**Maximum zone-centre phonon frequency without LO shift and volume per atom of crystals of three elements**

The maximum zone-centre phonon frequency without LO shift and volume per atom shown for these 13 crystals of three elements are calculated values, obtained with PET-OMat-S in UPET.

| crystal | structure | max. phonon at Γ, no LO shift (cm⁻¹) | volume per atom (Å³) |
|---|---|---|---|
| TiCdBi2 | R-3m | 217.4 | 26.5 |
| MgPbSe2 | I4/mcm | 277.1 | 25.1 |
| ZrAgGe | I4/mmm | 211.2 | 18.8 |
| Cu3Ag3Sn2 | Amm2 | 178.1 | 17.2 |
| Ga4NiIr3 | Im-3m | 227.0 | 14.0 |
| Cu3Pt3Si2 | Pmmm | 296.8 | 13.5 |
| Al3CoCu | I4mm | 319.4 | 13.3 |
| FeNi7Pt6 | P4/mmm | 243.5 | 13.1 |
| PbTiO3 | R3m | 568.0 | 12.9 |
| Fe4CoPd | Pm | 287.1 | 12.4 |
| Fe4Co3Pd | P4/mmm | 279.2 | 12.2 |
| Hf2W2N5 | C2/m | 667.6 | 11.5 |
| YCoO3 | R-3c | 627.0 | 10.4 |

As a rule, though not without exceptions, the volume per atom is smaller where the maximum zone-centre phonon frequency without LO shift is higher. The rule does not hold for every pair. Al3CoCu has a higher maximum zone-centre phonon frequency without LO shift than Fe4Co3Pd (319.4 cm⁻¹ against 279.2 cm⁻¹), yet a larger volume per atom (13.3 Å³ against 12.2 Å³).